# Calculated formation energy and elastic constant C44 of crystals that contain germanium

For 7 crystals that contain germanium, the formation energy and elastic constant C44 were calculated with PBEsol using GPAW 26.7.0. The results are collected in the following table.

| crystal | formation energy (eV/atom) | C44 (GPa) |
|---|---|---|
| Si2Ge3Sn (P3m1) | 0.0730 | 39.9 |
| CoGe (CsCl type) | -0.1051 | 38.5 |
| RuGe (P2_13) | -0.3265 | 120.6 |
| Ru4SiGe3 (R3) | -0.4063 | 79.4 |
| ZrGe (rock salt) | -0.8104 | 23.3 |
| Ba3GeTe4 (Pm-3m) | -1.1784 | 9.4 |
| CsNaGeCl6 (F-43m) | -1.3371 | 6.2 |

On the whole, the formation energy is higher where the elastic constant C44 is higher, though the tendency is not strict. Comparing RuGe with Si2Ge3Sn gives a counterexample. The elastic constant C44 is higher for RuGe (120.6 GPa against 39.9 GPa), while the formation energy is lower (-0.3265 eV/atom against 0.0730 eV/atom). The highest elastic constant C44 in the table belongs to RuGe, at 120.6 GPa. The lowest belongs to CsNaGeCl6, at 6.2 GPa.